### Calculated minimum direct gap and effective hole mass of crystals that contain nitrogen

Here are 12 crystals that contain nitrogen with their minimum direct gap and effective hole mass, all calculated with PBEsol in the unnamed code.

| crystal | minimum direct gap (eV) | hole mass (mₑ) |
|---|---|---|
| MgScGaSnN4 (Pm) | 1.23 | 0.687 |
| Y2I2NCl (P-4m2) | 0.65 | 0.412 |
| CaAlNO (Pmc2_1) | 2.33 | 1.218 |
| MgZnSi2N4 (Pc) | 4.01 | 1.138 |
| LaHfNO2 (I2_12_12_1) | 2.60 | 1.089 |
| Sc3Al2InN6 (C2/m) | 0.77 | 0.293 |
| HfCdN2 (I4_1/amd) | 1.63 | 0.591 |
| Al2InN3 (P6_3mc) | 1.28 | 0.725 |
| CsCN (Amm2) | 5.03 | 1.804 |
| YGa2N3 (P2_1/m) | 1.16 | 0.841 |
| Zr3Ge3N8 (R-3m) | 1.48 | 0.670 |
| Ca3MgC4N8 (R-3m) | 3.74 | 0.881 |

The effective hole mass is largest for CsCN, at 1.804 mₑ, and smallest for Sc3Al2InN6, at 0.293 mₑ. The effective hole mass and the minimum direct gap mostly go together. A larger effective hole mass usually comes with a larger minimum direct gap. YGa2N3 and HfCdN2 go against this: YGa2N3 has the larger effective hole mass (0.841 mₑ against 0.591 mₑ), yet its minimum direct gap is smaller, 1.16 eV against 1.63 eV. Another exception comes from CaAlNO and Ca3MgC4N8. The effective hole mass of CaAlNO is larger, at 1.218 mₑ compared with 0.881 mₑ for Ca3MgC4N8, but CaAlNO still shows a minimum direct gap of 2.33 eV, which is smaller than the 3.74 eV of Ca3MgC4N8. Calculations of this kind cannot show that all of these crystals can be made. Some of them exist only on paper.